Calculated values only: mean nearest-neighbour distance and density of 10 crystals of space group Pnma that contain sulfur, obtained with UPET 0.3.1 at the PET-OMat-S+D3(BJ) level. Mean atomic masses come from the formulas, not from the calculations.

| crystal | mean nearest-neighbour distance (Å) | density (g/cm³) | mean atomic mass (u) |
|---|---|---|---|
| TaCuS3 | 2.27 | 5.98 | 68.14 |
| TaAgS3 | 2.38 | 5.95 | 77.00 |
| SbSI | 2.71 | 5.38 | 93.57 |
| CuSbS2 | 2.32 | 5.16 | 62.36 |
| In2SeS | 2.57 | 5.06 | 85.17 |
| SbSBr | 2.66 | 4.95 | 77.91 |
| AsSI | 2.50 | 4.85 | 77.96 |
| Sb2S3 | 2.55 | 4.82 | 67.94 |
| MgAl2S4 | 2.31 | 2.61 | 29.50 |
| H4CSN2 | 1.15 | 1.53 | 9.51 |

At 2.71 Å, the mean nearest-neighbour distance of SbSI is the largest in the set, while H4CSN2 sits at the bottom with 1.15 Å. A higher mean atomic mass tends to come with a larger mean nearest-neighbour distance in this set. Compare TaCuS3 with CuSbS2. The mean atomic mass of TaCuS3 is 68.14 u, that of CuSbS2 62.36 u, and yet the mean nearest-neighbour distance of TaCuS3 (2.27 Å) is smaller than that of CuSbS2 (2.32 Å).